Table of formation energies for crystals that contain gallium

Formation energies of 11 crystals that contain gallium, from PBEsol calculations in Quantum ESPRESSO. The mean atomic mass is not a calculated result. It follows from the formula.

```
crystal      structure  mean atomic mass (u)  formation energy (eV/atom)
Ga2CdO4            R3m                 45.12                       -1.64
AlGaIn2N4           Cm                 47.80                       -0.46
Al2GaInP4           Cm                 45.30                       -0.43
ZrGa2Cu         P4/nmm                 73.55                       -0.40
AlGaSbN            R3m                 58.12                       -0.32
Al2GaSbAs2        P3m1                 65.88                       -0.27
AlGa6Sb3As4        R3m                 79.31                       -0.22
AlGa2Sb2As          Cm                 80.81                       -0.18
Ga2In4Sb3P3         C2                 88.08                       -0.14
AlGaBiP           Pmm2                 84.16                       -0.09
Ga3AgSn            R3m                 87.15                        0.03
```

Mostly, a crystal with a higher formation energy also has a higher mean atomic mass. For Al2GaInP4 the formation energy is higher than for AlGaIn2N4 (-0.43 eV/atom, -0.46 eV/atom), but the mean atomic mass is lower (45.30 u, 47.80 u). Formation energy ranges from -1.64 eV/atom for Ga2CdO4 to 0.03 eV/atom for Ga3AgSn.